This table gives calculated maximum atomic spin moment and gap between filled and empty levels for 9 point defects in crystals that contain yttrium. All values come from PBEsol calculations that we run in VASP.

| crystal | crystal structure | defect | max. spin moment of an atom (μB) | gap between filled and empty levels (eV) |
|---|---|---|---|---|
| Y2ScAlN4 | P-42m | Sc vacancy, cell of 31 atoms | 0.322 | 0.0 |
| YAl4GaN6 | Cm | N interstitial, cell of 37 atoms | 0.358 | 0.0 |
| LaYAl2O6 | R32 | Al vacancy, cell of 39 atoms | 0.328 | 0.0 |
| Y2ScInO6 | R3 | 25% Zn | 0.113 | 0.0 |
| YAlGaInO6 | R3 | Mg-doped, cell of 40 atoms | 0.059 | 0.0 |
| LaLuY2O6 | Pm | Hf-doped, cell of 30 atoms | 0.174 | 0.2 |
| YAl2InN4 | P-42m | 25% C | 0.354 | 0.3 |
| YAsO4 | I4_1/amd | As interstitial, cell of 37 atoms | 0.247 | 0.4 |
| YGaO3 | Pnma | P-doped, cell of 40 atoms | 0.313 | 0.7 |

For this set of crystals, knowing the gap between filled and empty levels tells us little about the maximum atomic spin moment. Taking the 6 crystals that contain oxygen as one group, we obtain a mean maximum atomic spin moment of 0.206 μB. The other crystals give 0.345 μB.